For 6 crystals of the NiAs type, the minimum direct gap, electronic permittivity and lattice parameter c are given in the following table. The values were obtained from calculations with PBEsol in Quantum ESPRESSO 7.5.

| crystal | minimum direct gap (eV) | electronic relative permittivity | c (Å) |
|---|---|---|---|
| MgS | 3.51 | 5.6 | 6.13 |
| MgSe | 2.36 | 6.8 | 6.39 |
| GaN | 1.74 | 8.8 | 5.04 |
| MgTe | 1.95 | 9.2 | 6.81 |
| BeS | 3.41 | 9.3 | 5.21 |
| BeSe | 2.39 | 11.9 | 5.50 |

For MgS, the minimum direct gap is largest in the table, at 3.51 eV. For GaN, it is smallest, at 1.74 eV. The electronic permittivity does not follow the minimum direct gap in any clear way for the crystals listed here. The series MgS 3.51 eV, MgSe 2.36 eV, MgTe 1.95 eV shows what happens when one element is moved down its group of the periodic table: the minimum direct gap decreases at every step. MgSe and BeSe have nearly the same minimum direct gap, 2.36 eV and 2.39 eV, but clearly different values of electronic permittivity: 6.8 for MgSe and 11.9 for BeSe.